For 9 crystals of three elements, the table gives elastic constant C13, elastic constant C33 and lattice thermal conductivity at 300 K. Everything in it was computed with PET-MAD-S 1.6+D3(BJ) in UPET.

| crystal | structure | C13 (GPa) | C33 (GPa) | lattice thermal conductivity at 300 K (W/(m K)) |
|---|---|---|---|---|
| Mg3Te2Se | I-4m2 | 34.6 | 52.22 | 11.09 |
| Ga3In2Sb5 | I-4m2 | 36.4 | 69.43 | 12.47 |
| MgZnSe2 | P3m1 | 35.2 | 99.95 | 15.62 |
| AlGa2Sb3 | I-4m2 | 39.8 | 76.31 | 37.49 |
| AlGa4P5 | R3m | 38.4 | 169.19 | 56.20 |
| GaAlP2 | P3m1 | 36.8 | 183.71 | 58.83 |
| GePbC2 | P-4m2 | 91.1 | 201.30 | 78.56 |
| Ga3In2N5 | I-4m2 | 138.4 | 239.15 | 78.88 |
| AlGa4N5 | R3m | 83.1 | 422.45 | 134.22 |

There is a general tendency for the elastic constant C33 to be higher where the lattice thermal conductivity at 300 K is higher, with some exceptions. A case that breaks the pattern is AlGa2Sb3. Its lattice thermal conductivity at 300 K is higher than that of MgZnSe2 (37.49 W/(m K) vs. 15.62 W/(m K)), and still its elastic constant C33 is lower, 76.31 GPa against 99.95 GPa for MgZnSe2. AlGa4N5 has the highest lattice thermal conductivity at 300 K in the table (134.22 W/(m K)), and Mg3Te2Se has the lowest lattice thermal conductivity at 300 K (11.09 W/(m K)).